Computed minimum direct gap, ionisation energy and electron affinity of selected films that contain antimony

We computed the minimum direct gap, ionisation energy and electron affinity of 17 films that contain antimony with WC in GPAW. The values are listed below. The geometries entering these calculations come from a prior relaxation with PBEsol.

```json
[
  {"crystal": "SrCd2Sb2(11-20)", "crystal structure": "–", "film": "9 Å, Sb at the surface", "minimum direct gap (eV)": 0.684, "ionisation energy (eV)": 3.96, "electron affinity (eV)": 3.28},
  {"crystal": "Sb4Te3Se3(010)", "crystal structure": "C2/m", "film": "4.1 Å", "minimum direct gap (eV)": 1.377, "ionisation energy (eV)": 4.63, "electron affinity (eV)": 3.30},
  {"crystal": "SrCd2SbAs(11-20)", "crystal structure": "–", "film": "9 Å, As at the surface", "minimum direct gap (eV)": 0.454, "ionisation energy (eV)": 3.76, "electron affinity (eV)": 3.31},
  {"crystal": "InSb(110)", "crystal structure": "zinc blende", "film": "4.6 Å", "minimum direct gap (eV)": 1.414, "ionisation energy (eV)": 4.69, "electron affinity (eV)": 3.57},
  {"crystal": "GaInSb2(11-20)", "crystal structure": "P3m1", "film": "4.5 Å", "minimum direct gap (eV)": 1.321, "ionisation energy (eV)": 4.93, "electron affinity (eV)": 3.61},
  {"crystal": "Ga3InSbAs3(010)", "crystal structure": "Cm", "film": "4.2 Å", "minimum direct gap (eV)": 1.635, "ionisation energy (eV)": 5.13, "electron affinity (eV)": 3.71},
  {"crystal": "AlIn2Sb3(100)", "crystal structure": "I-4m2", "film": "9.1 Å", "minimum direct gap (eV)": 0.852, "ionisation energy (eV)": 4.53, "electron affinity (eV)": 3.80},
  {"crystal": "GaBSb2(11-20)", "crystal structure": "R3m", "film": "4.0 Å", "minimum direct gap (eV)": 1.136, "ionisation energy (eV)": 4.91, "electron affinity (eV)": 3.92},
  {"crystal": "GaInBiSb(11-20)", "crystal structure": "R3m", "film": "9.1 Å", "minimum direct gap (eV)": 0.554, "ionisation energy (eV)": 4.37, "electron affinity (eV)": 3.94},
  {"crystal": "Ga3SbAsP(010)", "crystal structure": "Imm2", "film": "8.1 Å", "minimum direct gap (eV)": 0.646, "ionisation energy (eV)": 4.60, "electron affinity (eV)": 3.96},
  {"crystal": "In3SbAsP(010)", "crystal structure": "Imm2", "film": "10.9 Å", "minimum direct gap (eV)": 0.546, "ionisation energy (eV)": 4.58, "electron affinity (eV)": 4.04},
  {"crystal": "Ga4SbAsN2(11-20)", "crystal structure": "–", "film": "7 Å, Sb at the surface", "minimum direct gap (eV)": 0.575, "ionisation energy (eV)": 4.64, "electron affinity (eV)": 4.07},
  {"crystal": "In3SbPN(11-20)", "crystal structure": "P3m1", "film": "8.1 Å", "minimum direct gap (eV)": 0.329, "ionisation energy (eV)": 4.53, "electron affinity (eV)": 4.31},
  {"crystal": "GaBSbAs(11-20)", "crystal structure": "R3m", "film": "7.7 Å", "minimum direct gap (eV)": 0.939, "ionisation energy (eV)": 4.88, "electron affinity (eV)": 4.32},
  {"crystal": "BiSb(11-20)", "crystal structure": "R3m", "film": "6.7 Å", "minimum direct gap (eV)": 0.340, "ionisation energy (eV)": 4.53, "electron affinity (eV)": 4.35},
  {"crystal": "AlSb(11-20)", "crystal structure": "wurtzite", "film": "6.5 Å", "minimum direct gap (eV)": 0.868, "ionisation energy (eV)": 4.92, "electron affinity (eV)": 4.40},
  {"crystal": "Al2SbP(11-20)", "crystal structure": "R3m", "film": "10.3 Å", "minimum direct gap (eV)": 0.811, "ionisation energy (eV)": 4.86, "electron affinity (eV)": 4.49}
]
```

Among the crystals in the table, Ga3InSbAs3(010) has the highest ionisation energy (5.13 eV) and SrCd2SbAs(11-20) has the lowest ionisation energy (3.76 eV). In most cases, a larger minimum direct gap goes together with a higher ionisation energy. A comparison of SrCd2Sb2(11-20) with In3SbAsP(010) runs against this tendency: SrCd2Sb2(11-20) has a larger minimum direct gap (0.684 eV against 0.546 eV), and yet its ionisation energy, 3.96 eV, is lower than the 4.58 eV of In3SbAsP(010). Sb4Te3Se3(010) and AlSb(11-20) are likewise an exception, since Sb4Te3Se3(010) has the larger minimum direct gap, 1.377 eV compared with 0.868 eV, but an ionisation energy that is lower: 4.63 eV compared with 4.92 eV.